Calculated Debye temperature, elastic constant C11 and minimum optical phonon frequency of crystals of three elements

Using MACE at the MACE-MPA-0 level, we obtain the Debye temperature, elastic constant C11 and minimum optical phonon frequency of 9 crystals of three elements, listed in the table.

| crystal | structure | elastic Debye temperature (K) | C11 (GPa) | min. optical phonon at Γ (cm⁻¹) |
|---|---|---|---|---|
| Al2CS | P-4m2 | 627.6 | 252 | 193.7 |
| Zr2HfN3 | I4/mmm | 537.9 | 423 | 106.6 |
| Al3GaS6 | R3 | 448.5 | 160 | 99.0 |
| W2MoN3 | I4/mmm | 397.0 | 543 | -27.1 |
| Zn3CdO4 | I-42m | 339.4 | 140 | 100.5 |
| Ba4CaO5 | I4/m | 316.9 | 117 | -152.3 |
| GeSnS2 | P4/mmm | 278.5 | 99 | -134.5 |
| In2Ni3Au | P-3m1 | 247.8 | 217 | 79.5 |
| Ga3In5Ir4 | P-43m | 120.1 | 124 | 42.5 |

The minimum optical phonon frequency and the Debye temperature tend to move together: where the minimum optical phonon frequency is higher, the Debye temperature is usually higher too. A case that does not fit is the comparison of Ga3In5Ir4 (minimum optical phonon frequency 42.5 cm⁻¹, Debye temperature 120.1 K) with Ba4CaO5 (minimum optical phonon frequency -152.3 cm⁻¹, Debye temperature 316.9 K), where the higher minimum optical phonon frequency is accompanied by a lower Debye temperature. In2Ni3Au and W2MoN3 also depart from the tendency. In2Ni3Au has the higher minimum optical phonon frequency of the two, at 79.5 cm⁻¹ against -27.1 cm⁻¹, yet its Debye temperature of 247.8 K is lower than the 397.0 K of W2MoN3. Among the crystals, Al2CS reaches the highest minimum optical phonon frequency with 193.7 cm⁻¹, while Ba4CaO5 shows the lowest minimum optical phonon frequency with -152.3 cm⁻¹.

Each negative frequency in the table represents an imaginary phonon frequency. Its presence tells us that the structure, in this form, is not stable.